For 9 crystals of space group I-42d that contain oxygen, the table gives density, lattice parameter c and mean nearest-neighbour distance. Everything in it was computed with SevenNet-0 in SevenNet 0.13.0.

| crystal | density (g/cm³) | c (Å) | mean nearest-neighbour distance (Å) |
|---|---|---|---|
| Zn2SiO4 | 4.469 | 6.5390 | 1.751 |
| ZnBeO2 | 4.748 | 8.0102 | 1.756 |
| GeO2 | 3.465 | 7.6249 | 1.765 |
| Zn2GeO4 | 5.021 | 6.7821 | 1.842 |
| AlCuO2 | 4.455 | 8.5032 | 1.879 |
| SnO2 | 3.679 | 8.0360 | 1.966 |
| ZnCuO2 | 5.516 | 9.2532 | 1.986 |
| MgZnO2 | 4.084 | 9.2754 | 1.997 |
| ZnSnO2 | 5.618 | 9.4944 | 2.109 |

Crystals with a larger mean nearest-neighbour distance mostly have a larger lattice parameter c as well, though not in every case. Zn2GeO4 doesn't fit that tendency. Its mean nearest-neighbour distance is larger than that of ZnBeO2 (1.842 Å against 1.756 Å), yet its lattice parameter c is smaller (6.7821 Å against 8.0102 Å).